## Crystals that contain selenium: mean nearest-neighbour distances

The table below lists the mean nearest-neighbour distances of 6 crystals that contain selenium, calculated with rVV10+SOC in the unnamed code. The mean atomic mass is not a product of the calculations. It is fixed by the chemical formula.

```
crystal              mean atomic mass (u)  mean nearest-neighbour distance (Å)
PbSe (rock salt)                      143                               3.1147
Pb4Se3S (Pm-3m)                       137                               3.0905
Pb2SeS (P4/mmm)                       131                               3.0646
Pb4SeS3 (Pm-3m)                       125                               3.0381
Ba2HfSe2S2 (I4/mmm)                    96                               2.7687
Mg3ZnHg2Se6 (P3m1)                     84                               2.5937
```

PbSe shows the largest mean nearest-neighbour distance, 3.1147 Å, whereas Mg3ZnHg2Se6 shows the smallest, 2.5937 Å. Ordered by mean atomic mass, the crystals appear in exactly the same sequence as when ordered by mean nearest-neighbour distance, without exception.